**Tabulated formation energy, elastic constant C13 and elastic constant C11 of crystals of space group R-3m**

The following table contains calculated values of the formation energy, elastic constant C13 and elastic constant C11 for 11 crystals of space group R-3m. The calculations were performed in SevenNet 0.13.0 with SevenNet-l3i5+D3(BJ).

```
crystal     formation energy (eV/atom)  C13 (GPa)  C11 (GPa)
YAgF4                          -3.0821      48.46        129
Ba3Ta2O8                       -3.0134      61.24         91
LiScO2                         -2.9080      36.32        221
Sr3Nb2O8                       -2.8766      70.85         97
Ba2SrNb2O8                     -2.8621      65.33         93
Ba2HgB2O6                      -2.3167      54.52        158
Zr3HfS8                        -1.6394      15.96        120
Sc2Te3                         -1.2134      18.92         54
KN3                            -0.2862      18.16         31
RbN3                           -0.2742      17.71         25
NaN3                           -0.2335      25.01         40
```

The data indicate that formation energy and elastic constant C11 tend to move in opposite directions. A higher formation energy is mostly accompanied by a lower elastic constant C11. The tendency is not followed by Ba2HgB2O6 and Ba3Ta2O8. Here Ba2HgB2O6 has the higher formation energy, -2.3167 eV/atom compared with -3.0134 eV/atom, while its elastic constant C11 of 158 GPa is higher than the value of 91 GPa for Ba3Ta2O8. A second exception is given by LiScO2 and YAgF4. Of the two, the higher formation energy belongs to LiScO2 (-2.9080 eV/atom, against -3.0821 eV/atom for YAgF4), while its elastic constant C11 of 221 GPa is nonetheless higher than the 129 GPa of YAgF4. Despite closely similar values of formation energy (-2.9080 eV/atom for LiScO2, -2.8621 eV/atom for Ba2SrNb2O8), the elastic constant C11 is 221 GPa for LiScO2 and 93 GPa for Ba2SrNb2O8.